Below you'll find 19 crystals that contain platinum with their formation energy and volume per atom. These are calculated values. The method was PBE, run in VASP 6.6.1.

```
crystal        structure  formation energy (eV/atom)  volume per atom (Å³)
MnFeCo3Pt3          P4mm                       −0.14                  13.2
Sm2Cr2Al16Pt7       Immm                       −0.72                  17.1
GdZnHgPt           F-43m                       −0.53                  20.5
NiPt3Si4            I4mm                       −0.54                  14.1
BaSrPt10          P6/mmm                       −0.51                  19.4
Al4Co3Pt          P4/mmm                       −0.68                  12.4
Al2Cu5Pt            R-3m                       −0.27                  13.0
Mn2Fe2Pt11Ge5       R-3m                       −0.18                  15.4
Cu2Pt3             P-3m1                        0.13                  15.3
PtGe           NiAs type                       −0.43                  17.6
TbMnPt            Pmc2_1                       −0.66                  20.1
Ni2PtSi4Ge          P2/m                       −0.26                  14.8
FePt6C3               Cm                        0.48                  13.3
Ni3PtSiGe3            Pm                       −0.39                  14.2
NiPt3Si4              Pm                       −0.63                  14.6
TiNiPt2Si4            Pm                       −0.55                  14.8
Ag3Pt               Pnnm                        0.00                  17.1
Tm6Hf3V4Pt      P6_3/mmc                        0.03                  22.6
Al6CuPt2          I4/mmm                       −0.66                  17.1
```

For formation energy, FePt6C3 is at the top with 0.48 eV/atom. Sm2Cr2Al16Pt7 is at the bottom with −0.72 eV/atom. Formation energy and volume per atom don't seem to be related here in any clear way. 3 crystals in the table contain iron. Their mean formation energy is 0.05 eV/atom, against −0.42 eV/atom for the others.